## Lattice parameter a, shear modulus, Debye temperature and lattice parameter b of crystals of space group P2/m that contain nitrogen

Below are the lattice parameter a, shear modulus, Debye temperature and lattice parameter b of 7 crystals of space group P2/m that contain nitrogen. The calculations used PET-MAD-S 1.6 as implemented in UPET 0.3.1.

| crystal | a (Å) | shear modulus (GPa) | elastic Debye temperature (K) | b (Å) |
|---|---|---|---|---|
| Sc5InN6 | 5.5271 | 145.44 | 777.6 | 3.1974 |
| Ti2NbMoN4 | 5.1899 | 134.61 | 671.9 | 2.9995 |
| YAl2InN4 | 5.3484 | 128.39 | 689.8 | 3.1360 |
| V6CN5 | 5.0078 | 123.65 | 724.2 | 2.9011 |
| ScInN2 | 5.5670 | 117.18 | 612.4 | 3.2407 |
| Nb6CN5 | 5.4342 | 95.46 | 517.5 | 3.1196 |
| Ta6CN5 | 5.4245 | 90.84 | 372.9 | 3.1101 |

ScInN2 has the largest lattice parameter a in the table, 5.5670 Å, and V6CN5 has the smallest lattice parameter a, 5.0078 Å. Crystals with a larger lattice parameter a mostly have a larger lattice parameter b as well. Nb6CN5 and YAl2InN4 go against this tendency. Nb6CN5 has the larger lattice parameter a (5.4342 Å against 5.3484 Å), yet its lattice parameter b is smaller: 3.1196 Å against 3.1360 Å. Averaged over the 3 crystals that contain indium, the lattice parameter a is 5.4808 Å. For the rest it is 5.2641 Å.